For 9 crystals of space group Im-3m that contain chlorine, the Debye temperature and lattice parameter a were calculated with PBEsol, using VASP 6.6.1, and are collected in the following table.

| crystal | elastic Debye temperature (K) | a (Å) |
|---|---|---|
| K4BrCl3 | 227.88 | 7.59 |
| K4Br3Cl | 195.59 | 7.78 |
| CsRb3Cl4 | 188.02 | 7.89 |
| Cs3RbCl4 | 172.62 | 8.07 |
| Rb4Br3Cl | 167.42 | 8.07 |
| Cs4BrCl3 | 158.88 | 8.24 |
| Cs4ICl3 | 148.32 | 8.43 |
| Cs4Br3Cl | 146.00 | 8.42 |
| Cs4I3Cl | 126.56 | 8.86 |

The Debye temperature and the lattice parameter a broadly run in opposite directions: the crystals with a higher Debye temperature mostly have a smaller lattice parameter a. Against this tendency, Cs4ICl3 has a higher Debye temperature than Cs4Br3Cl (148.32 K against 146.00 K) and still a larger lattice parameter a (8.43 Å against 8.42 Å). The Debye temperature ranges from 126.56 K for Cs4I3Cl to 227.88 K for K4BrCl3. When one element is exchanged for heavier members of the same group, as in K4Br3Cl 195.59 K, Rb4Br3Cl 167.42 K, Cs4Br3Cl 146.00 K, the Debye temperature falls at each step. The mean Debye temperature is 156.73 K among the 6 crystals that contain caesium and 196.96 K among the others.